A comparison of crystals that contain yttrium by band gaps

My calculations with WC in ABINIT gave the band gaps of the 11 crystals that contain yttrium shown in the table. The atomic positions and cell shapes come from a relaxation that I had done before with PBE. The column with the mean atomic mass only depends on the formula, so it is not a calculated result.

```
crystal	band gap (eV)	mean atomic mass (u)
YCu (CsCl type)	0.00	76
Y2CuAu (Heusler)	0.00	110
YAu (CsCl type)	0.00	143
YAl3In4N8 (Cm)	0.85	46
Na2YAuCl6 (Fm-3m)	1.83	54
YTaNbAlO8 (P2)	3.35	43
YNbO4 (P2/c)	3.37	41
Y2TaNbO8 (P2)	3.54	48
LaYCl6 (P-6)	3.85	55
Y2HfTiO7 (C2/m)	4.19	47
YPO4 (I4_1/amd)	5.83	31
```

- If I only take the 5 crystals that contain oxygen, the mean band gap is 4.06 eV. The other crystals give a mean of 1.09 eV.
- Crystals with a higher mean atomic mass mostly have a smaller band gap, though this is a tendency and not a strict rule.
- I noticed at least one case that does not fit. With 55 u, the mean atomic mass of LaYCl6 is higher than the 46 u of YAl3In4N8, but the band gap of LaYCl6 is larger, at 3.85 eV against 0.85 eV.